### Crystals that contain germanium and their volume per atom and density

We calculated the volume per atom and density of 11 crystals that contain germanium with MACE-MPA-0, using MACE. The results are given in the table.

| crystal | structure | volume per atom (Å³) | density (g/cm³) |
|---|---|---|---|
| Os3Ge | P6_3/mmc | 14.150 | 18.873 |
| Au7SiGe | P3m1 | 18.027 | 15.142 |
| Ir4Si3Ge | R3 | 13.555 | 14.176 |
| GaGe | I-4m2 | 19.151 | 6.172 |
| HfSi2GeO8 | C222 | 10.634 | 5.664 |
| Ge3Sn | P-3m1 | 26.269 | 5.319 |
| Si3GeO8 | Imm2 | 8.494 | 4.641 |
| Cu2GeS3 | Cc | 18.658 | 4.389 |
| Mg4SiGe2SnN8 | P1 | 12.388 | 4.200 |
| GeO2 | C222_1 | 17.289 | 3.350 |
| Si2Ge | Imm2 | 21.298 | 3.347 |

We find no clear link between the density and the volume per atom here. Density equals the mean atomic mass divided by the volume per atom. The mass is taken in u and the volume in Å³. A factor of 1.6605 then gives g/cm³. The highest density in the table is that of Os3Ge, 18.873 g/cm³. The lowest is that of Si2Ge, 3.347 g/cm³.